# Table of lattice parameter c, volume per atom and density for crystals of space group R3m that contain chlorine

For 7 crystals of space group R3m that contain chlorine we computed the lattice parameter c, volume per atom and density at the LDA level in CP2K 2026.2. The results are given in the following table.

```
crystal    c (Å)  volume per atom (Å³)  density (g/cm³)
ScCuAsCl  20.774                  21.2             4.29
CuBiNCl   19.577                  16.9             7.91
KTiPCl    21.670                  20.8             3.06
MgCuPCl   19.336                  18.4             3.48
Mg2AsCl   18.983                  25.9             2.55
LaAgNCl   18.244                  19.2             6.40
GaCuAsCl  25.275                  17.2             5.87
```

For the density, the range runs from 2.55 g/cm³ for Mg2AsCl up to 7.91 g/cm³ for CuBiNCl. There is a tendency for a higher density to come with a smaller volume per atom, with some exceptions. For ScCuAsCl against KTiPCl it works the other way: the higher density belongs to ScCuAsCl (4.29 g/cm³ against 3.06 g/cm³), but the volume per atom of ScCuAsCl is larger (21.2 Å³ against 20.8 Å³). ScCuAsCl is the denser of the two even though it has the larger volume per atom. The reason is that its atoms are heavier on average, 55 u against 38 u for KTiPCl.

Not every crystal here is known to be makeable. Calculations like these cannot show that, and some exist only on paper.